For 8 point defects in crystals that contain oxygen I have computed the distance to the site's neighbours and change in volume per atom with r2SCAN, using VASP. The results are collected in the table below.

```
crystal     crystal structure                      defect  mean distance to neighbours (Å)  change in volume (%)
Sr2TiTaO6              P4/mmm                    12.5% Bi                           2.8202                  0.70
ZrO2                 P4_2/mnm                     6.25% F                           2.2863                  1.14
SrLi2Nb2O7               Cmcm   F-doped, cell of 24 atoms                           2.1399                  0.85
Ti2O                CdI2 type                       25% N                           2.1015                  0.33
MgZnO2                   R-3m  Ga-doped, cell of 32 atoms                           2.0700                  1.53
Ni3TeO6                    R3  Nb-doped, cell of 40 atoms                           2.0041                 -0.59
BaMoO3       cubic perovskite                     4.17% N                           1.9030                 -0.04
Cu4O3                I4_1/amd                     16.7% N                           1.8736                 -1.01
```

- There is a tendency, though not a strict one, for the distance to the site's neighbours to increase with the change in volume per atom.
- A counterexample: Ga-doped MgZnO2 (change in volume per atom 1.53 %, distance to the site's neighbours 2.0700 Å) and Sr2TiTaO6 with 12.5% Bi (change in volume per atom 0.70 %, distance to the site's neighbours 2.8202 Å). The change in volume per atom of Ga-doped MgZnO2 is larger, yet its distance to the site's neighbours is smaller.
- The largest change in volume per atom in the table belongs to Ga-doped MgZnO2 and the smallest to Cu4O3 with 16.7% N.